The table below lists the estimated Vickers hardness and minimum optical phonon frequency of 10 crystals that contain antimony. I calculated all values with PBEsol in Quantum ESPRESSO.

| crystal | structure | estimated Vickers hardness (GPa) | min. optical phonon at Γ (cm⁻¹) |
|---|---|---|---|
| GaBSbAs | R3m | 8.8 | 70.0 |
| Al3SbAsP | Imm2 | 5.6 | 69.5 |
| Al3SbAs2 | I-4m2 | 5.3 | 67.9 |
| Ga2SbP | P-4m2 | 5.9 | 66.6 |
| Ga4SbAs3 | P-43m | 5.8 | 63.7 |
| Al4SbAs2P | R3m | 5.6 | 47.5 |
| Al2GaSb3 | P3m1 | 4.5 | 41.7 |
| Ga4SbAs2P | R3m | 5.6 | 40.1 |
| Ga3InSb4 | P-4m2 | 3.9 | 38.4 |
| In4SbAs2P | R3m | 3.6 | 29.2 |

I find the highest estimated Vickers hardness for GaBSbAs, 8.8 GPa, and the lowest for In4SbAs2P, 3.6 GPa. As a tendency, the estimated Vickers hardness and the minimum optical phonon frequency rise together in this table. Compare Ga2SbP with Al3SbAsP. Although Ga2SbP has the higher estimated Vickers hardness, 5.9 GPa against 5.6 GPa, its minimum optical phonon frequency of 66.6 cm⁻¹ is lower than that of Al3SbAsP, 69.5 cm⁻¹.